This data set contains 11 crystals of space group I4_1/a. For each, GPAW with LDA provides the calculated lattice parameter a and minimum direct gap.

| crystal | a (Å) | minimum direct gap (eV) |
|---|---|---|
| GeSnO4 | 4.7873 | 1.6 |
| HfGeO4 | 4.8232 | 4.3 |
| ZrGeO4 | 4.8316 | 4.0 |
| CaSeO4 | 4.9903 | 3.6 |
| ZrHfO4 | 5.0051 | 4.1 |
| BiAsO4 | 5.0638 | 3.0 |
| CaMoO4 | 5.1258 | 3.5 |
| CaWO4 | 5.1481 | 4.2 |
| SrMoO4 | 5.3049 | 3.8 |
| BaMoO4 | 5.5078 | 4.2 |
| CaMoS4 | 6.0399 | 0.3 |

In these data, the lattice parameter a does not follow the minimum direct gap in any clear way. The 4 crystals that contain molybdenum have a mean lattice parameter a of 5.4946 Å. The others average 4.9499 Å. The lattice parameter a climbs at each step of the series CaMoO4 5.1258 Å, SrMoO4 5.3049 Å, BaMoO4 5.5078 Å, in which one element descends its group.